For 12 point defects in crystals that contain fluorine we have calculated the maximum gap near the Fermi level and maximum shift of a host atom with PBEsol, using GPAW, and the results are collected in the following table.

```
crystal  crystal structure                                                                       defect  max. gap near the Fermi level (eV)  max. shift of a host atom (Å)
NaPF6                  R-3                                                 Na vacancy, cell of 31 atoms                               7.379                          0.081
SrF2                I4/mmm  Sr interstitial, −2.25% biaxial strain in the (001) plane, cell of 25 atoms                               6.589                          0.311
BaSrF4              P4/mmm                                          Ba-on-Sr antisite, cell of 24 atoms                               6.448                          0.089
LuYF6                 P2/m                      F vacancy (next to 3 F, 2 Lu and 1 Y), cell of 31 atoms                               5.041                          0.282
GaF3                  R-3c                                                  F vacancy, cell of 31 atoms                               3.696                          0.077
K3SiF7              P4/mbm                                    F vacancy (3-fold site), cell of 43 atoms                               3.568                          0.131
RbF              rock salt                                             H interstitial, cell of 33 atoms                               2.792                          0.101
BaSnF4                   –                                          Sn vacancy, sheet, cell of 23 atoms                               2.366                          0.501
WO2F2                    –                                           F vacancy, sheet, cell of 19 atoms                               1.420                          0.396
K2PtF6               P-3m1                                             H interstitial, cell of 28 atoms                               0.938                          0.634
K2NiF4              I4/mmm                                             H interstitial, cell of 29 atoms                               0.752                          0.761
Mn3NiF8               P2/m                                   Mn vacancy (site 2 of 2), cell of 23 atoms                               0.401                          0.312
```

A larger maximum shift of a host atom mostly goes together with a smaller maximum gap near the Fermi level in this table, although some crystals depart from this. Exceptions exist, and the Sr interstitial in SrF2 and the F vacancy in GaF3 provide one. Although the Sr interstitial in SrF2 has the larger maximum shift of a host atom of the two, 0.311 Å against 0.077 Å, its maximum gap near the Fermi level of 6.589 eV is larger than that of the F vacancy in GaF3, 3.696 eV. Taking the 3 crystals that contain potassium on their own, we find a mean maximum shift of a host atom of 0.509 Å. For the remaining crystals the mean is 0.239 Å.